For 13 crystals that contain tantalum, the table gives the elastic constant C44 and minimum optical phonon frequency as calculated with SevenNet-0 in SevenNet.

```
crystal         structure  C44 (GPa)  min. optical phonon at Γ (cm⁻¹)
TaNbMoP3               R3         95                             87.1
TaNbMn4             F-43m         24                             42.9
TaNbSiC               R3m         85                            134.3
TaNb2Ru3           P4/mmm         31                            -39.9
TaNiSi       half-Heusler         19                            227.6
Ti2Ta2Co5Ni        P4/mmm         51                             50.2
Sr2HfTaO6          P4/mmm         52                             54.3
Ta2Co12P7             P-6         58                            -51.7
Ta6Nb                 R-3         17                             57.0
TaNbN              P4/nmm         47                             51.5
LuTaS4              P-4m2         15                             76.1
Hf2TaC3            I4/mmm        109                             79.1
TaNb3N4             P-6m2        139                             75.2
```

No tendency connects the elastic constant C44 with the minimum optical phonon frequency among these crystals. Negative entries in the table denote imaginary frequencies. Their presence shows that the structure is not stable in this form.